**Results for films that contain boron: electron affinity and ionisation energy**

Below are calculated values of the electron affinity and ionisation energy for 6 films that contain boron. The method is RPBE, and the program is VASP. All structures had first been relaxed with PBEsol.

<table>
<tr><th>crystal</th><th>crystal structure</th><th>film</th><th>electron affinity (eV)</th><th>ionisation energy (eV)</th></tr>
<tr><td>BN(110)</td><td>zinc blende</td><td>7.6 Å</td><td>3.9</td><td>6.436</td></tr>
<tr><td>AlBSbAs(11-20)</td><td>R3m</td><td>3.8 Å</td><td>3.9</td><td>5.186</td></tr>
<tr><td>GaBP2(11-20)</td><td>P3m1</td><td>7.0 Å</td><td>4.1</td><td>5.075</td></tr>
<tr><td>GaBAs2(11-20)</td><td>R3m</td><td>7.4 Å</td><td>4.3</td><td>4.901</td></tr>
<tr><td>AlBN2(010)</td><td>Pmn2_1</td><td>20.2 Å</td><td>4.5</td><td>4.585</td></tr>
<tr><td>Sr2MgB2S6(100)</td><td>C2/m</td><td>14.5 Å</td><td>2.8</td><td>4.373</td></tr>
</table>

In this table, the ionisation energy and the electron affinity show no clear relation. The ionisation energy of BN(110) is 6.436 eV, the highest in the table. The ionisation energy of Sr2MgB2S6(100) is 4.373 eV, the lowest.